## Effective hole mass and minimum direct gap of crystals of four elements

We calculated effective hole mass and minimum direct gap for 9 crystals of four elements with optB88-vdW, using SIESTA. The table gives the results. The crystal structures were relaxed beforehand with rev-vdW-DF2. The mean atomic mass is derived from the formula rather than computed.

| crystal | structure | mean atomic mass (u) | hole mass (mₑ) | minimum direct gap (eV) |
|---|---|---|---|---|
| Ge2Sn2TeSe3 | Pm | 93.40 | 0.2 | 0.68 |
| BiSbTe2S | Cm | 123.60 | 0.3 | 0.59 |
| Ga2InBN4 | P3m1 | 40.14 | 0.6 | 0.97 |
| Sc3BiTe4Se2 | R3m | 101.22 | 0.7 | 0.69 |
| AlGa2BN4 | P3m1 | 29.16 | 0.9 | 2.69 |
| ScGe2SbS5 | P3m1 | 52.48 | 1.0 | 0.88 |
| MgCdSn2O4 | P4mm | 54.77 | 1.2 | 1.06 |
| YGa2BN4 | P3m1 | 36.90 | 1.6 | 1.71 |
| SnPbCl2O2 | Pc | 71.47 | 1.8 | 2.36 |

SnPbCl2O2 has the largest effective hole mass in the table, 1.8 mₑ. The smallest effective hole mass, 0.2 mₑ, belongs to Ge2Sn2TeSe3. A larger effective hole mass generally goes with a larger minimum direct gap in this set. An exception: the effective hole mass of MgCdSn2O4 is larger than that of AlGa2BN4 (1.2 mₑ against 0.9 mₑ), whereas its minimum direct gap is smaller (1.06 eV against 2.69 eV). Of the crystals listed, 3 contain tellurium. Their mean effective hole mass is 0.4 mₑ, compared with 1.2 mₑ for the others.